**Densities of states near the Fermi level of crystals that contain titanium**

Values of densities of states near the Fermi level were computed with LDA in GPAW 26.7.0 for 13 crystals that contain titanium. They are listed below. All structures used here had previously been relaxed with r2SCAN+rVV10. The column of mean atomic mass is derived from the formula of each crystal rather than calculated.

| crystal | DOS within 0.2 eV of the Fermi level (states/eV per atom) | mean atomic mass (u) |
|---|---|---|
| TiMoTe4 (P-6m2) | 0.36 | 109 |
| TiTe2 (P6_3mc) | 0.53 | 101 |
| TiPtSe4 (C2/m) | 0.28 | 93 |
| TiNbTeSe3 (P3m1) | 0.88 | 84 |
| Ti2WSe6 (C2/m) | 0.57 | 84 |
| Ti2TaSe6 (C2/m) | 0.47 | 83 |
| TiWSe2S2 (P3m1) | 0.33 | 76 |
| Ti2MoSe6 (C2/m) | 0.62 | 74 |
| TiSn2S6 (P-31m) | 0.15 | 53 |
| TiMo2S6 (P-31m) | 0.51 | 48 |
| TiV2S6 (P-31m) | 0.68 | 38 |
| TiSiC2 (Pmm2) | 0.41 | 25 |
| TiSi2C3 (P3m1) | 0.50 | 23 |

No clear relation between the mean atomic mass and the density of states near the Fermi level can be seen in this table. TiNbTeSe3 and Ti2TaSe6 differ little in mean atomic mass (84 u against 83 u) but clearly in density of states near the Fermi level (0.88 states/eV per atom against 0.47 states/eV per atom). TiNbTeSe3 has the highest density of states near the Fermi level (0.88 states/eV per atom) and TiSn2S6 the lowest (0.15 states/eV per atom).